Consider the following 15 crystals of space group P3m1. Their mean nearest-neighbour distance and density were calculated using CP2K at the rev-vdW-DF2 level, and the results are given in the table.

<table>
<tr><th>crystal</th><th>mean nearest-neighbour distance (Å)</th><th>density (g/cm³)</th></tr>
<tr><td>GaIn3Se2S2</td><td>2.581</td><td>4.8</td></tr>
<tr><td>TaWTeS3</td><td>2.507</td><td>7.9</td></tr>
<tr><td>Cd2SO</td><td>2.310</td><td>5.4</td></tr>
<tr><td>Si2SnTe8C</td><td>2.462</td><td>2.9</td></tr>
<tr><td>CuPdSnBi</td><td>2.731</td><td>9.5</td></tr>
<tr><td>Zr2Si4GeC5</td><td>1.997</td><td>4.5</td></tr>
<tr><td>Al5InP6</td><td>2.398</td><td>2.8</td></tr>
<tr><td>Al5InN6</td><td>1.916</td><td>4.0</td></tr>
<tr><td>HfReTe2S2</td><td>2.596</td><td>8.0</td></tr>
<tr><td>Ge4Se7S</td><td>2.592</td><td>5.3</td></tr>
<tr><td>Al5InAs6</td><td>2.497</td><td>4.0</td></tr>
<tr><td>Cd2Pb2SeS3</td><td>2.694</td><td>5.4</td></tr>
<tr><td>Si3GeC4</td><td>1.838</td><td>3.8</td></tr>
<tr><td>GaAlAs2</td><td>2.481</td><td>4.3</td></tr>
<tr><td>Pt4Se7S</td><td>2.529</td><td>9.1</td></tr>
</table>

The density and the mean nearest-neighbour distance broadly rise together: the crystals with a higher density are, for the most part, those with a larger mean nearest-neighbour distance. Compare Cd2SO with Al5InAs6: Cd2SO has the higher density, 5.4 g/cm³ as against 4.0 g/cm³, and yet its mean nearest-neighbour distance (2.310 Å) is smaller than that of Al5InAs6 (2.497 Å).